Below are density and volume per atom for 13 elemental crystals. These are calculated values, obtained with r2SCAN+D4 in VASP.

```
crystal,structure,density (g/cm³),volume per atom (Å³)
Re,hcp,21.14,14.6
C,C2/m,2.28,8.7
Cd,R-3m,8.68,21.5
Sn,bcc,7.46,26.4
Ge,diamond,5.33,22.6
Pt,hcp,21.12,15.3
Cu,fcc,9.31,11.3
Bi,bcc,11.30,30.7
Mg,hcp,1.81,22.3
Lu,bcc,9.87,29.4
Ag,bcc,10.41,17.2
Sn,I4/mmm,7.31,27.0
Ag,fcc,10.52,17.0
```

The volume per atom does not follow the density in any clear way in these data. The density follows from two numbers: the mean atomic mass in u and the volume per atom in Å³. Divide the first by the second and multiply by 1.6605. The result is in g/cm³. Of all crystals listed, Bi has the largest volume per atom (30.7 Å³) and C the smallest (8.7 Å³).